For each of 9 point defects in crystals that contain lithium, the table shows the maximum shift of a host atom, defect formation energy, density of states near the Fermi level and outward shift of the neighbours. These figures were computed with PBEsol, using the unnamed code.

| crystal | crystal structure | defect | max. shift of a host atom (Å) | defect formation energy (eV) | DOS within 0.4 eV of the Fermi level (states/eV per atom) | mean outward shift of neighbours (Å) |
|---|---|---|---|---|---|---|
| LiSc2Co | Heusler | Sc-on-Li antisite, cell of 32 atoms | 0.094 | 0.829 | 0.702 | 0.094 |
| Sr2LiGe3 | Pnnm | Li-on-Ge antisite (4-fold site), cell of 48 atoms | 0.192 | 1.300 | 0.285 | 0.084 |
| LiTa2AgTe6 | C2/m | Te vacancy (next to 2 Li, 3 Ta and 7 Te), cell of 29 atoms | 0.739 | 1.860 | 0.305 | 0.050 |
| LiMg7 | P-6m2 | Mg-on-Li antisite, +0.5% biaxial strain in the (0001) plane, cell of 48 atoms | 0.025 | 0.104 | 0.390 | 0.021 |
| Li2AuP | P6_3/mmc | Au vacancy, +1.2% biaxial strain in the (0001) plane, cell of 71 atoms | 0.243 | 0.765 | 0.087 | -0.015 |
| LiLaIn6 | P4/mmm | In vacancy (next to 8 In and 4 La), cell of 31 atoms | 0.059 | 0.894 | 0.480 | -0.028 |
| LiZn3CdPt3 | P-4m2 | Zn vacancy (next to 2 Cd, 2 Li, 6 Pt and 2 Zn), cell of 31 atoms | 0.239 | 1.779 | 0.338 | -0.036 |
| Li2FeCl4 | Cmmm | Fe-on-Li antisite, cell of 28 atoms | 0.196 | 3.511 | 0.440 | -0.071 |
| LiNiP2O7 | C2 | P vacancy, cell of 32 atoms | 1.490 | 10.066 | 0.226 | -0.164 |

- Among these crystals, the Sc-on-Li antisite in LiSc2Co has the highest density of states near the Fermi level (0.702 states/eV per atom) and the Au vacancy in Li2AuP the lowest density of states near the Fermi level (0.087 states/eV per atom).
- The maximum shift of a host atom mostly runs against the density of states near the Fermi level. A higher density of states near the Fermi level usually comes with a smaller maximum shift of a host atom.
- Not every crystal fits. The Sc-on-Li antisite in LiSc2Co has the higher density of states near the Fermi level (0.702 states/eV per atom, against 0.390 states/eV per atom for the Mg-on-Li antisite in LiMg7) but the larger maximum shift of a host atom (0.094 Å, against 0.025 Å).

All defects here are neutral, and their energies refer to exchange of atoms with the pure elements.